**Calculated density of states near the Fermi level, Fermi velocity and density for crystals that contain tin**

This table holds density of states near the Fermi level, Fermi velocity and density for 10 crystals that contain tin, each obtained from SCAN calculations run in VASP.

```
crystal	structure	DOS within 0.2 eV of the Fermi level (states/eV per atom)	mean Fermi velocity (×10⁵ m/s)	density (g/cm³)
SnSb	P6/mmm	0.48	14.29	7.169
IrSn2	fluorite	0.38	8.32	11.427
SiSn	R-3m	0.21	4.57	4.543
MgAuSn	half-Heusler	0.33	10.50	8.727
NiAuPdSn	P3m1	0.47	4.99	11.275
HfSnSO	P3m1	0.71	3.55	7.647
NiAuSnSb	P3m1	0.39	7.61	10.606
InAgSn	half-Heusler	0.28	10.29	7.361
HgSnTeSe	Pmm2	0.21	7.21	7.660
Ni3Sn	Fm-3m	0.67	4.89	9.805
```

The density is highest for IrSn2 at 11.427 g/cm³ and lowest for SiSn at 4.543 g/cm³. Knowing the density of states near the Fermi level of an entry says little about its density in this table. Mean density: 10.562 g/cm³ for the 3 entries that contain nickel, 7.791 g/cm³ for the rest.